Below are the calculated energy above the bulk, density of states near the Fermi level and mean nearest-neighbour distance of 15 sheets that contain tellurium. All values were obtained with rev-vdW-DF2 in VASP 6.6.1.

```
crystal              form  energy above the bulk (J/m²)  DOS within 0.2 eV of the Fermi level (states/eV per atom)  mean nearest-neighbour distance (Å)
Sn2TeSe2S    single layer                         0.308                                                       0.21                                2.709
Hf2TeSe2S        2 layers                         0.320                                                       0.13                                2.636
HfTe2            3 layers                         0.321                                                       0.28                                2.885
CdSnTeSe         2 layers                         0.321                                                       0.16                                2.783
GaSb3Te2Se4      2 layers                         0.354                                                       0.08                                2.793
TiSnTe2Se2       2 layers                         0.355                                                       0.42                                2.665
CaSiTe3      single layer                         0.364                                                       0.67                                2.907
GaGeBiTe4    single layer                         0.372                                                       0.22                                2.926
VTe2             2 layers                         0.407                                                       0.69                                2.704
MnNiTe2          3 layers                         0.456                                                       0.49                                2.560
CrTeSe           2 layers                         0.463                                                       0.55                                2.542
Ni2SbTe2     single layer                         0.523                                                       0.49                                2.576
GePbTeC          2 layers                         0.529                                                       0.25                                2.289
CrTe2            5 layers                         0.560                                                       0.54                                2.684
Cu2TeS           3 layers                         0.596                                                       0.69                                2.383
```

The 6 crystals that contain selenium have a mean density of states near the Fermi level of 0.26 states/eV per atom, the others one of 0.48 states/eV per atom. As a rule, though with exceptions, the crystals with a higher density of states near the Fermi level also have a higher energy above the bulk. The tendency does not hold for CaSiTe3 and GePbTeC. The density of states near the Fermi level of CaSiTe3 is higher, 0.67 states/eV per atom against 0.25 states/eV per atom, but its energy above the bulk, 0.364 J/m², is lower than that of GePbTeC, 0.529 J/m².